A table of electronic permittivity and elastic constant C33 for crystals of space group I-42m

For each of 11 crystals of space group I-42m, we calculated the electronic permittivity and elastic constant C33 with PBEsol, using VASP 6.6.1, and the results are collected in the table below.

| crystal | electronic relative permittivity | C33 (GPa) |
|---|---|---|
| K3TaO8 | 2.759 | 44.60 |
| Rb3TaO8 | 2.787 | 42.65 |
| CaLi2PbO4 | 4.658 | 63.45 |
| Be2AlCuS4 | 6.123 | 145.48 |
| Mg2AlAgSe4 | 5.820 | 63.92 |
| Li3BiO4 | 4.119 | 74.06 |
| Rb3VO8 | 2.995 | 48.36 |
| KLi2AsO4 | 2.873 | 72.12 |
| Zn2AlCuS4 | 6.465 | 114.10 |
| Rb3NbO8 | 2.842 | 43.25 |
| BaNa2SiS4 | 4.410 | 56.81 |

At one end of the range is Zn2AlCuS4, whose electronic permittivity is highest in the table at 6.465, and at the other end is K3TaO8, whose electronic permittivity is lowest, at 2.759. The elastic constant C33 follows the electronic permittivity fairly well here. In most pairs of crystals, the one with the higher electronic permittivity also has the higher elastic constant C33. Not every pair follows this pattern. Compare BaNa2SiS4 and KLi2AsO4: BaNa2SiS4 has the higher electronic permittivity, 4.410 to 2.873, and still its elastic constant C33, 56.81 GPa, is lower than the 72.12 GPa of KLi2AsO4. We see a further exception when CaLi2PbO4 is compared with Li3BiO4. Here CaLi2PbO4 has the higher electronic permittivity, 4.658 against 4.119 for Li3BiO4. Its elastic constant C33, however, is lower: 63.45 GPa for CaLi2PbO4 and 74.06 GPa for Li3BiO4. The series Rb3VO8 2.995, Rb3NbO8 2.842, Rb3TaO8 2.787 shows a group trend: as the element that changes moves down its group, the electronic permittivity drops step by step.